Below are the work function, density of states near the Fermi level and surface energy of 18 films that contain hafnium. They were calculated, not measured. The method was LDA, and the program was VASP.

| crystal | crystal structure | film | work function (eV) | DOS within 0.2 eV of the Fermi level (states/eV per atom) | surface energy (J/m²) |
|---|---|---|---|---|---|
| Hf3TiC4(11-20) | R-3m | 6.4 Å | 3.632 | 0.3 | 3.90 |
| HfC(110) | rock salt | 14.5 Å | 3.935 | 0.3 | 4.10 |
| ZrHf2C3(001) | Immm | 9.8 Å | 3.780 | 0.4 | 4.09 |
| HfTiC2(11-20) | R-3m | 9.4 Å | 3.918 | 0.4 | 4.00 |
| Hf4CN2(100) | I4/mmm | 8.9 Å | 3.228 | 0.4 | 1.98 |
| HfSi(100) | Pnma | 17.0 Å | 3.088 | 0.4 | 2.83 |
| HfTiN2(110) | P4/mmm | 6.5 Å | 2.763 | 0.4 | 1.76 |
| HfN(001) | rock salt | 8.9 Å | 2.543 | 0.4 | 1.97 |
| HfTi2N2O(110) | I4mm | 8.6 Å | 2.659 | 0.5 | 1.51 |
| HfWN2(11-20) | P-6m2 | 7.3 Å | 4.449 | 0.5 | 2.85 |
| Hf2CN(10-10) | P-3m1 | 8.2 Å | 3.635 | 0.6 | 2.98 |
| ZrHf3N4(100) | Imm2 | 6.2 Å | 4.095 | 0.6 | 3.05 |
| HfNbN2(11-20) | P-3m1 | 6.0 Å | 4.200 | 0.6 | 2.98 |
| Hf2Si(101) | I4/mcm | 10.0 Å | 3.740 | 0.7 | 2.48 |
| ZrHfC(100) | Pmn2_1 | 8.3 Å | 3.386 | 0.7 | 2.77 |
| HfMoCN(11-20) | P3m1 | 4.4 Å | 4.088 | 0.8 | 3.15 |
| Hf2Ta3(100) | C2/m | 6.9 Å | 3.542 | 1.3 | 2.12 |
| HfTi2(110) | C2/m | 8.6 Å | 3.672 | 1.4 | 2.22 |

Crystals with a larger work function mostly have a higher surface energy as well. HfWN2(11-20) and ZrHf2C3(001) go against this tendency. HfWN2(11-20) has the larger work function, 4.449 eV against 3.780 eV. Yet its surface energy is lower, 2.85 J/m² against 4.09 J/m². A further exception involves HfNbN2(11-20) and HfTiC2(11-20). The work function is 4.200 eV for HfNbN2(11-20) and 3.918 eV for HfTiC2(11-20). So HfNbN2(11-20) has the larger work function. Its surface energy of 2.98 J/m² is nevertheless lower than the 4.00 J/m² of HfTiC2(11-20). HfC(110) has the highest surface energy of the table, 4.10 J/m². HfTi2N2O(110) has the lowest, 1.51 J/m².